**The Poisson's ratio, transverse speed of sound and longitudinal speed of sound of crystals that contain indium**

For this part of the work we calculated the Poisson's ratio, transverse speed of sound and longitudinal speed of sound of 16 crystals that contain indium, using SevenNet-0+D3(BJ) as implemented in SevenNet, and the results are collected in the table below. No calculation stands behind the mean atomic mass, which we obtained from the formula of each crystal.

| crystal | structure | mean atomic mass (u) | Poisson's ratio | transverse speed of sound (km/s) | longitudinal speed of sound (km/s) |
|---|---|---|---|---|---|
| SrLi3InTe4 | P-43m | 82 | 0.3522 | 1.4 | 2.99 |
| ZnIn2Se4 | Ama2 | 87 | 0.3199 | 1.6 | 3.19 |
| ZnIn2Se4 | Aem2 | 87 | 0.3118 | 1.7 | 3.19 |
| In5As4P | R3m | 90 | 0.3300 | 1.9 | 3.87 |
| AlGa2InSbAs3 | R3m | 78 | 0.3477 | 1.9 | 3.92 |
| CuInS2 | Ama2 | 61 | 0.3909 | 1.8 | 4.23 |
| Lu2InN3 | Immm | 84 | 0.2725 | 2.8 | 5.01 |
| YIn2Cu3O6 | C2/m | 50 | 0.4205 | 1.9 | 5.16 |
| AlGa3In2P6 | P3m1 | 54 | 0.3416 | 2.5 | 5.17 |
| ScInCu2O4 | C2/m | 44 | 0.3943 | 2.3 | 5.61 |
| Ga2InBiO6 | P-3m1 | 56 | 0.3481 | 2.7 | 5.61 |
| Al2Ga2InP5 | Imm2 | 46 | 0.3464 | 2.8 | 5.72 |
| AlGaIn2O6 | R3 | 42 | 0.3248 | 3.4 | 6.60 |
| ScInO3 | R3m | 42 | 0.3529 | 3.2 | 6.63 |
| AlGa3In2N6 | P3m1 | 46 | 0.3109 | 3.5 | 6.66 |
| In4Si3GeO14 | R-3m | 38 | 0.3299 | 3.7 | 7.27 |

Of all the entries, In4Si3GeO14 shows the highest transverse speed of sound, namely 3.7 km/s, and SrLi3InTe4 the lowest, namely 1.4 km/s. The table suggests that a higher transverse speed of sound goes, more often than not, with a higher longitudinal speed of sound. This tendency does not hold everywhere. Lu2InN3 has a higher transverse speed of sound than ScInCu2O4 (2.8 km/s against 2.3 km/s), yet its longitudinal speed of sound of 5.01 km/s is lower than the 5.61 km/s of ScInCu2O4.